Values of formation energy and mean nearest-neighbour distance were calculated for 7 crystals of three elements using PBE in the unnamed plane-wave code and are tabulated here. Mean atomic masses are taken from the chemical formulas, not from the calculations.

<table>
<tr><th>crystal</th><th>formation energy (eV/atom)</th><th>mean atomic mass (u)</th><th>mean nearest-neighbour distance (Å)</th></tr>
<tr><td>TaVO5 (P2_1/m)</td><td>−2.535</td><td>44.6</td><td>1.79</td></tr>
<tr><td>NbMoO4 (Cmmm)</td><td>−2.156</td><td>42.1</td><td>2.01</td></tr>
<tr><td>YNiO3 (Pnma)</td><td>−2.187</td><td>39.1</td><td>2.01</td></tr>
<tr><td>Hf5As5O2 (C2/m)</td><td>−1.319</td><td>108.3</td><td>2.41</td></tr>
<tr><td>NaW2S4 (P2/m)</td><td>−0.628</td><td>74.1</td><td>2.51</td></tr>
<tr><td>CdHg5S6 (P31m)</td><td>−0.233</td><td>109.0</td><td>2.58</td></tr>
<tr><td>CuRh2Mo2 (I4mm)</td><td>−0.056</td><td>92.3</td><td>2.69</td></tr>
</table>

There is a positive tendency: where the formation energy is higher, the mean nearest-neighbour distance is usually larger.